For this table we calculated the defect formation energy and gap between filled and empty levels of 9 point defects in crystals that contain sulfur, using PBE as implemented in GPAW.

| crystal | crystal structure | defect | defect formation energy (eV) | gap between filled and empty levels (eV) |
|---|---|---|---|---|
| GeS2 | I-42d | Ge vacancy, cell of 23 atoms | 3.191 | 1.64 |
| ZrHfPtS6 | – | Hf-on-Pt antisite, sheet, cell of 36 atoms | -4.148 | 1.13 |
| Cd2HgS3 | P3m1 | Hg-on-Cd antisite (site 2 of 2), −1% biaxial strain in the (0001) plane, cell of 24 atoms | 0.961 | 0.32 |
| Bi3SbTe3S3 | – | S vacancy (next to 5 Bi and 1 Sb), sheet, cell of 19 atoms | 1.663 | 0.31 |
| CsGaS2 | C2/c | Ga vacancy, cell of 31 atoms | 3.995 | 0.04 |
| TaCu3S4 | P-43m | Cu-on-Ta antisite, cell of 32 atoms | 4.832 | 0.00 |
| Cu2ZnSnS4 | I-4 | Sn vacancy, cell of 31 atoms | 3.088 | 0.00 |
| Zn2SeS | P-4m2 | Li interstitial, cell of 33 atoms | 0.564 | 0.00 |
| AlGaCu2S4 | I-4 | Cu vacancy (site 1 of 2), +2.25% biaxial strain in the (001) plane, cell of 31 atoms | 0.781 | 0.00 |

The 3 crystals that contain copper have a mean gap between filled and empty levels of 0.00 eV. The others average 0.57 eV. We see no clear connection between defect formation energy and gap between filled and empty levels across these crystals. We treat the defects as neutral and take the pure elements as the source and sink for added or removed atoms.